Below are the band gap and formation energy of 9 crystals of space group Cmm2 that contain tin. The values are results of PBEsol calculations carried out with SIESTA. The mean atomic mass depends only on the formula and is therefore not a calculated result.

```
crystal    band gap (eV)  formation energy (eV/atom)  mean atomic mass (u)
Hf2GeSnO8           2.14                     -2.5930                 56.36
Si2GeSnO8           1.89                     -2.1270                 31.29
HfGe2SnO8           1.58                     -2.0878                 47.54
TiGe2SnO8           1.47                     -1.9998                 36.65
SiGe2SnO8           1.49                     -1.8564                 35.00
WGe2SnO8            0.00                     -1.6851                 47.98
Ge2SnCO8            0.64                     -1.1210                 33.66
YNb5VSn6            0.00                     -0.3287                101.28
YNbV5Sn6            0.00                     -0.2725                 88.37
```

Crystals with a higher formation energy mostly have a smaller band gap. SiGe2SnO8 has a higher formation energy than TiGe2SnO8 (-1.8564 eV/atom against -1.9998 eV/atom), but its band gap is larger (1.49 eV against 1.47 eV).